**Calculated defect formation energy, gap between filled and empty levels and maximum shift of a host atom of point defects in crystals that contain phosphorus**

For 9 point defects in crystals that contain phosphorus, the table gives the defect formation energy, gap between filled and empty levels and maximum shift of a host atom as calculated with r2SCAN in the unnamed code.

<table>
<tr><th>crystal</th><th>crystal structure</th><th>defect</th><th>defect formation energy (eV)</th><th>gap between filled and empty levels (eV)</th><th>max. shift of a host atom (Å)</th></tr>
<tr><td>Ga3In2P3S3</td><td>Pmm2</td><td>S interstitial, cell of 34 atoms</td><td>0.77</td><td>1.67</td><td>1.35</td></tr>
<tr><td>Al4SbAs2P</td><td>P-42m</td><td>As-on-Sb antisite, cell of 64 atoms</td><td>−1.02</td><td>1.07</td><td>0.14</td></tr>
<tr><td>GaIn3SbP3</td><td>R3m</td><td>Sb-on-Ga antisite, cell of 32 atoms</td><td>1.93</td><td>0.73</td><td>0.36</td></tr>
<tr><td>Al2In2BiP3</td><td>Pm</td><td>Al-on-In antisite (next to 1 Bi and 3 P), cell of 32 atoms</td><td>−0.51</td><td>0.60</td><td>0.16</td></tr>
<tr><td>Ga2In4As3P3</td><td>Cm</td><td>P-on-Ga antisite (next to 1 As and 3 P), cell of 36 atoms</td><td>2.63</td><td>0.11</td><td>0.29</td></tr>
<tr><td>Al2Ga4P5N</td><td>C2</td><td>Al interstitial, cell of 37 atoms</td><td>3.38</td><td>0.00</td><td>0.31</td></tr>
<tr><td>In5Sb2AsP2</td><td>Cm</td><td>Sb vacancy (site 1 of 2), cell of 29 atoms</td><td>2.38</td><td>0.00</td><td>0.67</td></tr>
<tr><td>In3SbAsP</td><td>Imm2</td><td>In vacancy (next to 2 As and 2 P), cell of 29 atoms</td><td>3.93</td><td>0.00</td><td>0.31</td></tr>
<tr><td>InP</td><td>zinc blende</td><td>P vacancy, cell of 31 atoms</td><td>3.19</td><td>0.00</td><td>0.22</td></tr>
</table>

Crystals with a larger gap between filled and empty levels tend to have a lower defect formation energy. An exception is the S interstitial in Ga3In2P3S3: its gap between filled and empty levels is larger than that of the As-on-Sb antisite in Al4SbAs2P (1.67 eV against 1.07 eV), yet its defect formation energy is higher (0.77 eV against −1.02 eV). The defects are neutral, and their energies refer to atoms exchanged with the pure elements.